Crystals of four elements: calculated band gap on the k-point mesh and formation energy

This screening covered 18 crystals of four elements. Their band gap on the k-point mesh and formation energy were computed with PBE+U in VASP and are collected in the table. A gap below 0.1 eV counts as zero.

| crystal | structure | gap on the k-point mesh (eV) | formation energy (eV/atom) |
|---|---|---|---|
| Eu10Zn3AlRu6 | R3 | 0.0 | 0.097 |
| PrGd4Co6Hg11 | Cmmm | 0.0 | -0.103 |
| Eu2Y3GaCo5 | Cmcm | 0.0 | -0.135 |
| Eu2Al6AgSi4 | R-3m | 0.0 | -0.245 |
| Gd3Mn4Co7B4 | Cmmm | 0.0 | -0.265 |
| Na6CrNi5O12 | P-1 | 0.2 | -1.504 |
| Cr4Co3AgO12 | Im-3 | 0.0 | -1.654 |
| Cs3RbCr2O5 | Cm | 0.8 | -1.739 |
| Gd3ZnAlS7 | P6_3 | 2.2 | -1.900 |
| BaMn2Fe2O8 | R-3 | 1.3 | -1.960 |
| LuV4Ni3O12 | R-3 | 0.8 | -2.237 |
| Ba2CrSeO6 | Fm-3m | 0.0 | -2.243 |
| Cs2KNiF5 | P4/mbm | 3.2 | -2.555 |
| Na2InCoF7 | Ima2 | 2.5 | -2.794 |
| Sr5V3Cr2O14 | P1 | 0.7 | -2.821 |
| V2Cr2O3F9 | C2 | 0.8 | -2.840 |
| CaVBO4 | Ccc2 | 1.5 | -2.903 |
| Ca3Nb2CoO9 | P1 | 2.3 | -3.013 |

- Of all the crystals in the table, Eu10Zn3AlRu6 has the highest formation energy (0.097 eV/atom) and Ca3Nb2CoO9 has the lowest formation energy (-3.013 eV/atom).
- Sorting the table by formation energy shows the band gap on the k-point mesh mostly decreasing as the formation energy increases.
- Gd3ZnAlS7 goes against the trend when set beside Sr5V3Cr2O14. Its formation energy is higher, -1.900 eV/atom against -2.821 eV/atom, while its band gap on the k-point mesh is larger, 2.2 eV against 0.7 eV.
- The tendency fails for Na6CrNi5O12 and Ba2CrSeO6 as well. Although Na6CrNi5O12 is the one with the higher formation energy, at -1.504 eV/atom versus -2.243 eV/atom, its band gap on the k-point mesh of 0.2 eV is larger than the 0.0 eV of Ba2CrSeO6.
- The 3 crystals that contain europium have a mean formation energy of -0.094 eV/atom, compared with -2.035 eV/atom for the rest.
- Na2InCoF7 and V2Cr2O3F9 have nearly the same formation energy (-2.794 eV/atom and -2.840 eV/atom), but their band gap on the k-point mesh differs clearly: 2.5 eV against 0.8 eV.